Listed in the table are the volume per atom, band gap and density of 9 crystals that contain oxygen, computed with SCAN using the VASP 6.6.1 code. Do not mistake the mean atomic mass for a computed property, because it comes straight from the formula of each crystal.

```
crystal             mean atomic mass (u)  volume per atom (Å³)  band gap (eV)  density (g/cm³)
YAlO3 (R-3c)                        32.8                10.039            5.7              5.4
MgGeO3 (Cmcm)                       29.0                 9.100            3.5              5.3
MgZrO3 (P4mm)                       32.7                14.006            2.8              3.9
KIO3 (R3m)                          42.8                17.197            2.5              4.1
NaInO2 (P6_3/mmc)                   42.5                15.178            1.3              4.6
Mg3HgO4 (Cmmm)                      42.2                10.652            1.1              6.6
Ir3RuO8 (Cmmm)                      67.1                10.536            0.0             10.6
Ba2TiNbO6 (P4/mmm)                  51.1                13.263            0.0              6.4
LaFeAsO (P4/nmm)                    71.4                16.981            0.0              7.0
```

If you sort the table by band gap, you will find that a larger band gap generally means a lower mean atomic mass. Look at KIO3 and Mg3HgO4 to see that the rule is not strict: KIO3 has a larger band gap (2.5 eV against 1.1 eV), but a higher mean atomic mass (42.8 u against 42.2 u).